# Defect formation energy and maximum gap near the Fermi level for point defects in crystals that contain selenium: calculated values

Below, the defect formation energy and maximum gap near the Fermi level are listed for 12 point defects in crystals that contain selenium. These values were obtained from calculations with PBEsol in VASP.

```
crystal     crystal structure                                                       defect  defect formation energy (eV)  max. gap near the Fermi level (eV)
PtSnTeSe2S                  –                          Te vacancy, sheet, cell of 35 atoms                          1.64                                0.52
BiSbTe2Se                   –    Te-on-Se antisite (next to 3 Sb), sheet, cell of 20 atoms                          0.18                                0.67
Zn5TeSeS3                Imm2                   Zn vacancy (site 2 of 5), cell of 29 atoms                          1.98                                0.27
MoSeS                       –                           S vacancy, sheet, cell of 35 atoms                          3.10                                1.05
AlHSe2                   Pnma                                  H vacancy, cell of 31 atoms                          0.91                                2.00
Zn2Cd2SeS3                 Pm                    S vacancy (site 3 of 3), cell of 31 atoms                          2.16                                1.69
Mg2Pb2Se3S                 Cm          S vacancy (next to 3 Mg and 3 Pb), cell of 31 atoms                          2.62                                0.30
AlGaAg2Se4                I-4                   Ag vacancy (site 2 of 2), cell of 31 atoms                          0.79                                0.88
MgZn4SeS4                 R3m             Se-on-S antisite (site 3 of 4), cell of 30 atoms                          0.29                                1.62
BiSbSe3                     –  Se vacancy (next to 3 Bi and 3 Sb), sheet, cell of 34 atoms                          1.82                                0.44
MgZn2Se3                 P3m1                          Zn-on-Mg antisite, cell of 24 atoms                          1.05                                1.36
Bi5SbTe8Se                  –     Se-on-Te antisite (site 3 of 8), sheet, cell of 30 atoms                         −0.33                                0.72
```

Of all crystals listed, the H vacancy in AlHSe2 has the largest maximum gap near the Fermi level, at 2.00 eV, and the Zn vacancy in Zn5TeSeS3 the smallest, at 0.27 eV. When the crystals are compared by defect formation energy and by maximum gap near the Fermi level, no clear connection between the two is found. For the 4 crystals that contain tellurium, the mean maximum gap near the Fermi level is 0.55 eV. For the remaining ones, it is 1.17 eV. All defects are neutral, and the energies given are for atoms exchanged with the pure elements.